We calculated the mean nearest-neighbour distance and surface energy of 12 films with (001) faces with MEAM in LAMMPS 22 Jul 2025. The results are collected in the table.

| crystal | crystal structure | film | mean nearest-neighbour distance (Å) | surface energy (J/m²) |
|---|---|---|---|---|
| Co(001) | Fd-3m | 5.9 Å | 2.324 | 2.0 |
| AlCo(001) | P2_13 | 9.1 Å | 2.329 | 1.7 |
| FeCo(001) | Imma | 7.9 Å | 2.430 | 2.5 |
| Fe3Ni2(001) | Immm | 6.6 Å | 2.433 | 2.2 |
| CoPd(001) | C2/m | 4.4 Å | 2.516 | 2.0 |
| Fe2Ni(001) | I4/mmm | 5.5 Å | 2.523 | 2.5 |
| Ni3Pd2(001) | Immm | 6.6 Å | 2.525 | 1.8 |
| Ir(001) | fcc | 7.7 Å | 2.715 | 2.9 |
| Pt2Mo(001) | Immm | 4.2 Å | 2.768 | 2.9 |
| ZrAg(001) | P4/nmm | 6.5 Å | 2.846 | 2.3 |
| Zr(001) | fcc | 8.9 Å | 3.036 | 2.5 |
| Li(001) | fcc | 6.5 Å | 3.073 | 0.4 |

In this table, the surface energy and the mean nearest-neighbour distance show no clear relation.